### Work function, net spin moment per atom and density of states near the Fermi level computed for films with (111) faces

Listed below are the work function, net spin moment per atom and density of states near the Fermi level of 8 films with (111) faces, as calculated using AM05 and the SIESTA code. These calculations were performed on structures relaxed earlier with PBEsol.

| crystal | crystal structure | film | work function (eV) | net moment per atom (μB) | DOS within 0.2 eV of the Fermi level (states/eV per atom) |
|---|---|---|---|---|---|
| Fe(111) | bcc | 5.6 Å | 3.57 | 2.5 | 1.47 |
| FeNi3(111) | – | 8 Å, Ni at the surface | 4.79 | 1.2 | 0.84 |
| Fe2Co3Ni3(111) | – | 8 Å, Co at the surface | 4.81 | 1.5 | 1.01 |
| Co(111) | – | 8 Å, Co at the surface | 4.91 | 1.7 | 0.79 |
| FeCo(111) | – | 8 Å, Fe at the surface | 4.95 | 2.0 | 1.28 |
| CoPd(111) | – | 8 Å, Pd at the surface | 5.10 | 0.9 | 0.87 |
| CoAu(111) | – | 8 Å, Au at the surface | 5.28 | 0.8 | 0.42 |
| Fe2Ni3Pt3(111) | – | 8 Å, Pt at the surface | 5.35 | 1.1 | 0.81 |

There is a tendency for the net spin moment per atom to increase along with the density of states near the Fermi level: crystals with a higher density of states near the Fermi level mostly have a larger net spin moment per atom. One departure from the trend involves CoPd(111) and Co(111): CoPd(111) has the higher density of states near the Fermi level of the two (0.87 states/eV per atom versus 0.79 states/eV per atom) but the smaller net spin moment per atom (0.9 μB versus 1.7 μB).